For 13 crystals that contain cadmium, the density, mean nearest-neighbour distance and band gap were calculated with WC in SIESTA 5.4.2, and the results are collected in the table. The mean atomic mass in the table is not a result of the calculations but follows directly from the chemical formula.

| crystal | structure | density (g/cm³) | mean nearest-neighbour distance (Å) | mean atomic mass (u) | band gap (eV) |
|---|---|---|---|---|---|
| Ta2Cd2O7 | Fd-3m | 8.30 | 2.0438 | 63.52 | 2.0 |
| HfCd2SnO6 | R3 | 7.85 | 2.1100 | 61.80 | 1.5 |
| Mn2Cd2Te3Se | P3m1 | 6.75 | 2.8554 | 99.56 | 0.0 |
| CdO | zinc blende | 6.54 | 2.1962 | 64.20 | 0.0 |
| Zn4CdSnO6 | R3 | 6.21 | 2.0134 | 49.05 | 1.5 |
| ZnCd5Te6 | P31m | 5.90 | 2.7254 | 116.09 | 0.9 |
| CdTiO3 | R-3 | 5.86 | 1.9519 | 41.65 | 3.0 |
| KCdSb | P4/nmm | 4.84 | 3.1535 | 91.09 | 0.0 |
| CdZnS2 | R3m | 4.53 | 2.3857 | 60.48 | 1.4 |
| Mg3CdF8 | C2/m | 3.83 | 2.0232 | 28.11 | 5.1 |
| CdCN2 | I-42d | 3.78 | 1.4887 | 38.11 | 2.7 |
| Mg3CdS4 | Cm | 2.75 | 2.4756 | 39.20 | 2.6 |
| K4CdAs2 | R-3m | 2.64 | 2.9854 | 59.81 | 0.7 |

There is a tendency for the mean atomic mass to be lower where the band gap is larger. Ta2Cd2O7 and K4CdAs2 go against this tendency. The band gap of Ta2Cd2O7 is larger (2.0 eV against 0.7 eV), while its mean atomic mass is higher: 63.52 u against 59.81 u. The same holds for ZnCd5Te6 and CdO: although ZnCd5Te6 has a larger band gap, 0.9 eV compared with 0.0 eV, its mean atomic mass (116.09 u) is higher than that of CdO (64.20 u).